The table below lists outward shift of the neighbours, gap between filled and empty levels and defect formation energy for 10 oxygen vacancies, all calculated with r2SCAN in VASP.

| crystal | crystal structure | defect | mean outward shift of neighbours (Å) | gap between filled and empty levels (eV) | defect formation energy (eV) |
|---|---|---|---|---|---|
| SiCO4 | P2_1 | O vacancy (site 3 of 4), cell of 23 atoms | -0.22 | 6.04 | 5.24 |
| Ca4Sb2O | I4/mmm | O vacancy, cell of 34 atoms | 0.06 | 0.53 | 6.72 |
| AlAgO2 | R-3m | O vacancy, cell of 27 atoms | -0.06 | 1.14 | 5.10 |
| Ga2CdO4 | spinel | O vacancy, cell of 27 atoms | -0.10 | 1.07 | 4.27 |
| Au2O | Pn-3m | O vacancy, cell of 23 atoms | -0.36 | 0.96 | 0.31 |
| HfGeSn2O8 | Imm2 | O vacancy (site 2 of 4), cell of 35 atoms | -0.05 | 1.91 | 4.82 |
| BaPbO3 | Imma | O vacancy (4-fold site), cell of 29 atoms | -0.01 | 0.00 | 1.85 |
| Ba2ZnWO6 | Fm-3m | O vacancy, cell of 29 atoms | -0.31 | 1.06 | 5.85 |
| Cd2WMoO8 | P2 | O vacancy (site 1 of 4), cell of 23 atoms | -0.19 | 1.13 | 4.28 |
| SiGe2SnO8 | P2 | O vacancy (next to 1 Ge, 1 Si and 1 Sn), cell of 23 atoms | -0.09 | 2.41 | 4.45 |

Comparing gap between filled and empty levels with outward shift of the neighbours across the table, I don't see a clear pattern. The largest outward shift of the neighbours in the table belongs to the O vacancy in Ca4Sb2O at 0.06 Å, and the smallest to the O vacancy in Au2O at -0.36 Å.